**The degree of spin polarisation near the Fermi level, maximum atomic spin moment, elastic constant C12 and maximum zone-centre phonon frequency without LO shift of crystals that contain iron**

We computed the degree of spin polarisation near the Fermi level, maximum atomic spin moment, elastic constant C12 and maximum zone-centre phonon frequency without LO shift of 10 crystals that contain iron at the PBE level in the unnamed plane-wave code, and the table gathers the values.

| crystal | structure | degree of spin polarisation (%) | max. spin moment of an atom (μB) | C12 (GPa) | max. phonon at Γ, no LO shift (cm⁻¹) |
|---|---|---|---|---|---|
| Sr2HfFeO6 | Fm-3m | 100.00 | 1.6 | 93 | 792 |
| FePd | CsCl type | 83.83 | 3.1 | 178 | 172 |
| GaFe2Co | P4/mmm | 75.02 | 2.5 | 180 | 275 |
| FePd | R-3m | 68.79 | 3.0 | 117 | 231 |
| YFeO3 | cubic perovskite | 68.21 | 2.2 | 125 | 699 |
| AlFe2Co | P4/mmm | 67.63 | 2.4 | 181 | 356 |
| InFe2Co | P4/mmm | 64.35 | 2.6 | 150 | 250 |
| ZnFe2Co | P4/mmm | 57.69 | 2.6 | 151 | 279 |
| Ti2MnFe | P4/mmm | 45.37 | 0.7 | 107 | 341 |
| Fe3Sn | Fm-3m | 44.49 | 2.6 | 136 | 242 |

Crystals with a larger maximum atomic spin moment mostly show a lower maximum zone-centre phonon frequency without LO shift, although not every pair need follow this. One departure concerns YFeO3 and Ti2MnFe. With 2.2 μB, YFeO3 has a larger maximum atomic spin moment than Ti2MnFe with 0.7 μB, but its maximum zone-centre phonon frequency without LO shift is higher: 699 cm⁻¹ compared with 341 cm⁻¹.